### Calculated values: electron affinity, ionisation energy, minimum direct gap and surface energy of films that contain tin

This table covers 12 films that contain tin. For each it gives electron affinity, ionisation energy, minimum direct gap and surface energy, as calculated with r2SCAN using VASP.

```
crystal           crystal structure    film  electron affinity (eV)  ionisation energy (eV)  minimum direct gap (eV)  surface energy (J/m²)
MgSnAs2(110)                  I-42d  10.8 Å                   4.336                    5.41                      1.2                    0.7
SnS2(110)                     I-42d   8.1 Å                   4.746                    6.77                      2.0                    0.6
GeSnO4(100)                   I-4m2   3.9 Å                   5.127                    7.98                      2.9                    0.9
Sn4PbTe4Se(100)              I4/mmm   8.8 Å                   3.931                    4.58                      0.7                    0.2
MgSnPbSe3(11-20)               P3m1   8.3 Å                   3.349                    4.96                      1.8                    0.2
HfSnS4(110)                    Imma   5.2 Å                   4.681                    6.25                      1.6                    0.4
TiSnS4(110)                    Imma   5.0 Å                   5.080                    6.27                      1.2                    0.3
Mg2Sn(111)             antifluorite   7.8 Å                   2.842                    3.58                      1.6                    0.5
Sr2TiSnO6(100)               P4/mbm  11.3 Å                   3.583                    6.53                      3.0                    1.2
BeSnAs2(110)                  I-42d   4.0 Å                   4.336                    5.37                      1.4                    0.7
HfSnO4(110)                  I4_1md   9.7 Å                   5.158                    8.15                      3.0                    1.5
CdSnPbTe3(11-20)               P3m1   4.4 Å                   3.926                    5.14                      1.4                    0.1
```

Crystals with a higher ionisation energy mostly have a higher surface energy too. One exception is TiSnS4(110) against BeSnAs2(110). TiSnS4(110) has the higher ionisation energy (6.27 eV against 5.37 eV), but its surface energy is lower: 0.3 J/m² against 0.7 J/m². HfSnO4(110) has the highest surface energy in the table, 1.5 J/m². CdSnPbTe3(11-20) has the lowest surface energy, 0.1 J/m².